Exercise: comparing volume per atom, density and density of states near the Fermi level across crystals that contain barium

Here are 7 crystals that contain barium together with their volume per atom, density and density of states near the Fermi level. These values are calculated, not measured: the method is r2SCAN, and the program is GPAW 26.7.0.

| crystal | structure | volume per atom (Å³) | density (g/cm³) | DOS within 0.2 eV of the Fermi level (states/eV per atom) |
|---|---|---|---|---|
| Ba2VInO6 | P4/mmm | 13.73 | 6.49 | 0.079 |
| BaPd2P2 | P4/mmm | 21.06 | 6.50 | 0.229 |
| BaCaPd4As4 | I4/mmm | 20.76 | 7.22 | 0.295 |
| BaCaPd4P4 | I4/mmm | 18.29 | 6.60 | 0.304 |
| BaCaPd4Sb4 | I4/mmm | 24.54 | 7.38 | 0.325 |
| BaCaPd4Bi4 | I4/mmm | 26.72 | 8.94 | 0.429 |
| BaInP | P6_3/mmc | 30.07 | 5.21 | 0.459 |

If we sort by density of states near the Fermi level, BaInP comes out on top with 0.459 states/eV per atom and Ba2VInO6 ends up last with 0.079 states/eV per atom. There is a clear tendency here: where the volume per atom is larger, the density of states near the Fermi level is usually higher too. A departure from this is found for BaPd2P2 and BaCaPd4P4. Although the volume per atom of BaPd2P2 is larger (21.06 Å³ versus 18.29 Å³), its density of states near the Fermi level is lower (0.229 states/eV per atom versus 0.304 states/eV per atom). The series BaCaPd4P4 0.304 states/eV per atom, BaCaPd4As4 0.295 states/eV per atom, BaCaPd4Sb4 0.325 states/eV per atom, BaCaPd4Bi4 0.429 states/eV per atom changes only one element, moving down a group, but the density of states near the Fermi level neither rises nor falls throughout.

Calculations like these do not show whether all of these crystals can be made, and some of them exist only on paper.